The minimum direct gaps of 8 crystals of two elements, calculated at the mBJ level with VASP, are listed in the table. The crystal structures were not relaxed in these calculations but taken from a prior relaxation with HSE06+D3. The mean atomic mass is not a calculated result but follows directly from the chemical formula.

```
crystal  structure  minimum direct gap (eV)  mean atomic mass (u)
SnF4          C2/c                    5.543                 38.94
HgI         I4/mmm                    2.486                163.75
CS2           Cmce                    4.007                 25.38
SiS2     CdI2 type                    2.839                 30.74
CS2         rutile                    3.852                 25.38
CO2           Cmce                    9.957                 14.67
CF4           C2/c                   15.585                 17.60
PbF4          C2/c                    2.955                 56.64
```

- As a general tendency, crystals whose mean atomic mass is higher have a smaller minimum direct gap.
- An exception is provided by SnF4 and CS2 (rutile): SnF4 has the higher mean atomic mass (38.94 u against 25.38 u), yet its minimum direct gap is larger (5.543 eV against 3.852 eV).
- The mean minimum direct gap is 8.350 eV for the 4 members that contain carbon and 3.456 eV for the remainder of the set.